For 18 crystals that contain tellurium, the formation energy and volume per atom were calculated with PBEsol in GPAW and collected in the table below. The mean atomic mass in the table was not a result of the calculations but followed from the formula.

```
crystal       structure  formation energy (eV/atom)  mean atomic mass (u)  volume per atom (Å³)
TaBiTe4          Pmn2_1                      -0.165                150.05                 30.73
Ir3Te5Se             Cm                      -0.325                143.74                 22.64
Pb2TeS             P3m1                      -0.385                143.51                 29.80
RbHfAgTe3        P2_1/m                      -0.754                125.77                 31.20
Ba2ZrTe4         I4/mmm                      -1.284                125.18                 37.41
AgSbTe2            R-3m                      -0.081                121.21                 26.80
GeSb2Te3Se         Imm2                      -0.037                111.13                 29.83
Sn3TeSe2         I4/mmm                      -0.366                106.95                 27.78
Cd3Te2S           I-4m2                      -0.438                104.08                 30.52
PtGe3TeSe3       P4/mmm                      -0.147                 97.19                 20.90
ZnCoTe2             R3m                      -0.022                 94.88                 24.97
Ca2Sn2Te3Se3         Cm                      -0.742                 93.73                 29.49
Ga2In2TeSe3        Fmm2                      -0.409                 91.70                 25.58
Ge7TeSe6           C2/m                      -0.223                 79.27                 22.01
Li2HgSiTeSe3         Cm                      -0.634                 75.88                 25.10
Li2HgSiTeSe3         Cc                      -0.636                 75.88                 25.49
NbCu3Te2S2         Cmm2                      -0.268                 75.36                 21.66
Sr2CuTeO6         Fm-3m                      -1.871                 46.24                 12.34
```

The volume per atom ranged from 12.34 Å³ for Sr2CuTeO6 to 37.41 Å³ for Ba2ZrTe4. Where the mean atomic mass was higher, the volume per atom was mostly larger too. Ir3Te5Se and Cd3Te2S did not fit this. The mean atomic mass of Ir3Te5Se was higher (143.74 u against 104.08 u), but its volume per atom, 22.64 Å³, was smaller than the 30.52 Å³ of Cd3Te2S.